# Electron affinity and band gap for a set of films with (010) faces

All electron affinity and band gap values in the following table come from HSE06@PBE calculations in GPAW 26.7.0. The table covers 18 films with (010) faces. Before these calculations, I relaxed the crystal structures with a different method, PBEsol.

| crystal | crystal structure | film | electron affinity (eV) | band gap (eV) |
|---|---|---|---|---|
| HfO2(010) | P2_12_12 | 7.7 Å | 1.5 | 3.465 |
| RbBSe3(010) | P2_1/c | 12.3 Å | 1.7 | 2.628 |
| Li3AuS2(010) | Ibam | 16.9 Å | 1.8 | 2.711 |
| NaLiAl2O4(010) | C2/m | 7.1 Å | 1.8 | 4.766 |
| CaC2(010) | C2/c | 4.1 Å | 1.9 | 4.825 |
| SrCl2(010) | Pnnm | 16.6 Å | 2.2 | 6.418 |
| PbSO3(010) | P2_1/m | 10.6 Å | 2.7 | 4.237 |
| YTlBr4(010) | Cmmm | 20.9 Å | 3.0 | 4.055 |
| Ga3AlN4(010) | Cm | 7.9 Å | 3.4 | 3.222 |
| GaAlP2(010) | Pmc2_1 | 20.0 Å | 3.5 | 2.365 |
| SnS(010) | Pnma | 4.0 Å | 3.7 | 1.820 |
| AlGaInAs3(010) | Imm2 | 8.2 Å | 3.8 | 1.625 |
| AlGa3As2P2(010) | Cm | 7.9 Å | 3.9 | 1.782 |
| CdSbS2Br(010) | C2/m | 7.8 Å | 3.9 | 2.665 |
| Al3As2P(010) | Cc | 17.9 Å | 4.2 | 1.621 |
| AlIn2N3(010) | Imm2 | 10.2 Å | 4.2 | 1.635 |
| AlGaInP3(010) | Imm2 | 5.9 Å | 4.7 | 1.026 |
| Al3Ga2As3P2(010) | Cm | 5.9 Å | 4.8 | 0.988 |

No crystal in the table has an electron affinity above that of Al3Ga2As3P2(010) (4.8 eV) or below that of HfO2(010) (1.5 eV). A larger band gap tends to come with a smaller electron affinity here, although the pattern is not strict.

Among the exceptions I count SrCl2(010) and HfO2(010). Here the crystal with the larger band gap, SrCl2(010) (6.418 eV against 3.465 eV), has the larger electron affinity (2.2 eV against 1.5 eV). PbSO3(010) and RbBSe3(010) do not follow the tendency either: PbSO3(010) has the larger band gap (4.237 eV against 2.628 eV), yet its electron affinity is larger (2.7 eV against 1.7 eV). With band gap values of 2.628 eV and 2.665 eV, RbBSe3(010) and CdSbS2Br(010) are hard to tell apart by band gap. Their electron affinity separates them clearly, 1.7 eV against 3.9 eV.